## Results for crystals of space group Fm-3m: density and volume per atom

Listed below are 15 crystals of space group Fm-3m together with their density and volume per atom, as calculated with PBEsol using VASP. Unlike the other columns, the mean atomic mass is obtained from the formula rather than from the calculations.

```
crystal  density (g/cm³)  volume per atom (Å³)  mean atomic mass (u)
ScH3                 3.1                   6.5                 12.00
K3Li                 0.9                  55.8                 31.06
ScTlH6               3.6                  14.9                 31.92
NiSi3                4.6                  12.9                 35.74
Ti3Al                4.4                  16.1                 42.65
Ti3Si                4.8                  15.0                 42.92
CaPbCl6              2.7                  35.8                 57.50
NiGe3                7.3                  15.7                 69.15
GaGe3                6.5                  18.3                 71.90
Zr3Ge                7.3                  19.6                 86.58
KCd3                 6.0                  25.9                 94.08
NiSn3                8.0                  21.5                103.71
In3Sb                7.5                  25.9                116.55
SnTe3                7.7                  27.2                125.38
Ta3Re               18.2                  16.6                182.26
```

Of all entries, Ta3Re shows the highest density and K3Li the lowest, with values of 18.2 g/cm³ and 0.9 g/cm³. The mean atomic mass and the density tend to rise together: where the mean atomic mass is higher, the density is mostly higher too. One counterexample is CaPbCl6, whose mean atomic mass of 57.50 u is higher than that of NiSi3 (35.74 u). Its density of 2.7 g/cm³ is nevertheless lower than the 4.6 g/cm³ found for NiSi3. CaPbCl6 has heavier atoms than NiSi3, yet it is less dense. Its volume per atom is 35.8 Å³ against 12.9 Å³, and this accounts for the difference. Along NiSi3 4.6 g/cm³, NiGe3 7.3 g/cm³, NiSn3 8.0 g/cm³, where only one element changes down its group, the density increases throughout.